# Table of net spin moments per atom for crystals that contain oxygen

We calculate the net spin moments per atom of 14 crystals that contain oxygen. We use r2SCAN and run the calculations in VASP. The table below shows the results. All structures are first relaxed with PBE+U. Only then do we compute the values. We list the mean atomic mass for comparison. It comes from the formula, not from the calculations.

| crystal | net moment per atom (μB) | mean atomic mass (u) |
|---|---|---|
| Rb2Mn3PdO6 (R3m) | 0.904 | 45 |
| Li5Cr4FeO10 (R-3m) | 0.851 | 23 |
| MnTlO3 (P6_3cm) | 0.798 | 61 |
| Li3Ni3TeO8 (R-3m) | 0.333 | 30 |
| Ba4MnAuO6 (Cmcm) | 0.333 | 75 |
| ZnCrHgO4 (P4_322) | 0.286 | 55 |
| Al2FeO4F (P1) | 0.208 | 24 |
| Cr2FeGe2O8 (P2_1/c) | 0.154 | 33 |
| NiAgSnO4 (Imma) | 0.143 | 50 |
| Cs2RbVO3 (P2_1/c) | 0.000 | 64 |
| CsNiSiO4 (P31c) | 0.000 | 41 |
| Li2Mn2Ge2O7 (Ama2) | 0.000 | 29 |
| Rb5KCo2O5 (Cm) | 0.000 | 51 |
| RbKCrO3 (Cmce) | 0.000 | 37 |

The mean atomic mass neither rises nor falls in any clear way with the net spin moment per atom here. The mean net spin moment per atom is 0.509 μB for the 4 crystals that contain manganese and 0.198 μB for all others.